Results on Debye temperature and bulk modulus for crystals of space group Cm

For 7 crystals of space group Cm, the Debye temperature and bulk modulus have been calculated with PET-OMat-S, using UPET 0.3.1. The results are collected in the table below.

```
crystal         elastic Debye temperature (K)  bulk modulus (GPa)
Al3GaIn2P6                              397.1                72.2
CdCu3O4                                 240.5               110.7
Ga5InSb5As                              238.0                43.6
Ta5NbC2N4                               531.9               292.2
Al5Sb2As2P                              351.4                61.1
Sc2Al3InN6                              743.3               187.6
AlGa2Cd3As3Se3                          248.6                50.8
```

Among all entries, the Debye temperature is highest for Sc2Al3InN6, with 743.3 K, and lowest for Ga5InSb5As, with 238.0 K. Crystals with a higher Debye temperature tend to have a higher bulk modulus as well, although the relation is not strict. Al5Sb2As2P and CdCu3O4 form an exception: the higher Debye temperature belongs to Al5Sb2As2P (351.4 K, compared with 240.5 K), whereas its bulk modulus (61.1 GPa) is lower than that of CdCu3O4 (110.7 GPa). For the 3 entries that contain arsenic, the mean Debye temperature amounts to 279.3 K, as against 478.2 K for the remainder.